For 9 crystals of space group P3m1, the table gives the elastic constant C11 and bulk modulus as calculated with PET-OMat-S in UPET 0.3.1. The formula gives the mean atomic mass directly, independent of the calculations.

| crystal | mean atomic mass (u) | C11 (GPa) | bulk modulus (GPa) |
|---|---|---|---|
| Hg6TeS5 | 124.29 | 64 | 44.92 |
| Cd5HgSe4S2 | 95.22 | 68 | 46.43 |
| Mg6TeS5 | 36.14 | 74 | 49.60 |
| MgZn2HgS4 | 60.49 | 89 | 58.80 |
| InBP2 | 46.89 | 113 | 80.12 |
| YScInN3 | 48.45 | 316 | 162.16 |
| Co6Ni5Cu | 59.22 | 305 | 170.69 |
| TaNb2CN2 | 67.80 | 542 | 304.66 |
| VCrMo4N6 | 47.56 | 494 | 314.76 |

The bulk modulus is highest for VCrMo4N6 and lowest for Hg6TeS5: 314.76 GPa against 44.92 GPa. On the whole, the crystals with the higher elastic constant C11 also have the higher bulk modulus.

Compare YScInN3 and Co6Ni5Cu. The elastic constant C11 of YScInN3 is higher, 316 GPa against 305 GPa, but its bulk modulus is lower: 162.16 GPa against 170.69 GPa. The mean bulk modulus comes to 260.53 GPa for the 3 crystals that contain nitrogen, against 75.09 GPa for the rest.